The table covers 7 crystals of space group Pm-3m. Their density and lattice parameter a were not measured but calculated, using revPBE as implemented in Quantum ESPRESSO 7.5. The mean atomic mass was worked out from the formula and was not part of the computed results.

```
crystal	density (g/cm³)	mean atomic mass (u)	a (Å)
Bi	9.7	209	3.2946
Sb	6.6	122	3.1295
NdRh3C	10.1	93	4.2434
As	5.9	75	2.7551
Ge	5.9	73	2.7267
MgZn3O4	5.8	36	4.3435
Mg3ZnO4	4.2	25	4.3070
```

A higher density tended to go with a higher mean atomic mass in this table. Not every pair followed it. NdRh3C had a higher density than Bi (10.1 g/cm³ against 9.7 g/cm³), but a mean atomic mass of 93 u, which was lower than the 209 u of Bi. Since density is the mean atomic mass divided by the volume per atom, Bi can be less dense than NdRh3C despite its heavier atoms. Its atoms take up more room: 35.76 Å³ against 15.28 Å³. Measured volumes are usually slightly smaller than those from revPBE, so the calculated densities tend to be slightly too low.